**Results for crystals that contain tin: minimum direct gaps**

For 11 crystals that contain tin, the minimum direct gaps were calculated with HSE06 using VASP. The results are tabulated below. Before these runs, the structures had been relaxed using PBEsol. Mean atomic masses were taken from the formulas, not from the calculations.

| crystal | mean atomic mass (u) | minimum direct gap (eV) |
|---|---|---|
| Li8SnO6 (R-3) | 18.01 | 5.9 |
| Si2GeSnO8 (C2) | 31.29 | 5.3 |
| SnSiO4 (F-43m) | 35.13 | 4.9 |
| SnCO4 (C2) | 32.45 | 3.4 |
| SnS2 (Fd-3m) | 60.94 | 2.1 |
| Sn3N4 (Fd-3m) | 58.88 | 1.6 |
| Zn4SnSe2S3 (R3m) | 63.44 | 1.4 |
| Si4GeSn (Imm2) | 50.61 | 0.9 |
| MgSnPbSe3 (P3m1) | 97.85 | 0.6 |
| MgSnSeC (R3m) | 58.50 | 0.2 |
| Ge2SnTe3 (Immm) | 107.80 | 0.2 |

A higher mean atomic mass tended to go with a smaller minimum direct gap in this table. Against this tendency, the minimum direct gap of SnS2 (2.1 eV) was larger than that of Si4GeSn (0.9 eV), even though SnS2 had the higher mean atomic mass (60.94 u against 50.61 u). Averaged over the 4 crystals that contain oxygen, the minimum direct gap was 4.9 eV, against 1.0 eV for the rest.